**Calculated median optical transition energy and refractive index at 589 nm of crystals of three elements**

The values below are calculated with HSE06 in VASP and cover the median optical transition energy and refractive index at 589 nm of 12 crystals of three elements.

```
crystal         structure  median optical transition energy (eV)  refractive index at 589 nm
GaCuSe2             I-42d                                  5.894                         2.9
Ga3InS6                P1                                  7.224                         2.4
SiSn6O8             F-43m                                  6.076                         2.3
CaTiO3   cubic perovskite                                  8.392                         2.2
SiPb6O8             F-43m                                  6.803                         2.1
LaYO3    cubic perovskite                                  7.915                         2.1
LaAlO3   cubic perovskite                                 11.071                         2.0
VTlF8                Amm2                                  8.581                         1.7
NbTlF8               Amm2                                 11.988                         1.6
TaTlF8               Amm2                                 12.561                         1.6
Ca4H3F5             P-43m                                 12.086                         1.6
TlSbF8               Amm2                                 12.829                         1.5
```

The refractive index at 589 nm and the median optical transition energy run in opposite directions, with a higher refractive index at 589 nm generally going with a lower median optical transition energy. CaTiO3 departs from this trend: its refractive index at 589 nm is higher than that of SiPb6O8 (2.2 against 2.1), yet its median optical transition energy is higher (8.392 eV against 6.803 eV).

Crystals that contain fluorine, 5 in number, reach a mean median optical transition energy of 11.609 eV, while the others reach 7.625 eV. Moving one element down its group gives the series VTlF8 8.581 eV, NbTlF8 11.988 eV, TaTlF8 12.561 eV, and the median optical transition energy grows at each step.